# Calculated mean nearest-neighbour distance, formation energy, effective hole mass and Young's modulus of crystals of four elements

Here we present mean nearest-neighbour distance, formation energy, effective hole mass and Young's modulus for 8 crystals of four elements, all calculated with PW91 in SIESTA.

<table>
<tr><th>crystal</th><th>mean nearest-neighbour distance (Å)</th><th>formation energy (eV/atom)</th><th>hole mass (mₑ)</th><th>Young's modulus (GPa)</th></tr>
<tr><td>LiZnAlF6 (P312)</td><td>1.886</td><td>-3.14</td><td>2.34</td><td>107</td></tr>
<tr><td>Li2TaNbO6 (R3)</td><td>1.946</td><td>-2.76</td><td>2.06</td><td>113</td></tr>
<tr><td>Li2TiWO6 (R3)</td><td>1.908</td><td>-2.56</td><td>1.86</td><td>117</td></tr>
<tr><td>Cs2CaHgF6 (Fm-3m)</td><td>2.466</td><td>-2.99</td><td>1.64</td><td>58</td></tr>
<tr><td>KHfPBr2 (P-6m2)</td><td>2.742</td><td>-1.33</td><td>1.22</td><td>24</td></tr>
<tr><td>Ti2Pt2SiGe (P-4m2)</td><td>2.569</td><td>-0.90</td><td>0.71</td><td>166</td></tr>
<tr><td>Mg3TeSeS (P3m1)</td><td>2.586</td><td>-1.20</td><td>0.48</td><td>42</td></tr>
<tr><td>AlGaAg2Te4 (I-4)</td><td>2.711</td><td>-0.30</td><td>0.17</td><td>44</td></tr>
</table>

Crystals with a larger mean nearest-neighbour distance tend to have a lower Young's modulus. Compare Ti2Pt2SiGe and LiZnAlF6: the mean nearest-neighbour distance is larger for Ti2Pt2SiGe (2.569 Å against 1.886 Å), while the Young's modulus of Ti2Pt2SiGe is higher (166 GPa against 107 GPa). The mean nearest-neighbour distance hardly separates Ti2Pt2SiGe (2.569 Å) from Mg3TeSeS (2.586 Å), whereas the Young's modulus does (166 GPa versus 42 GPa).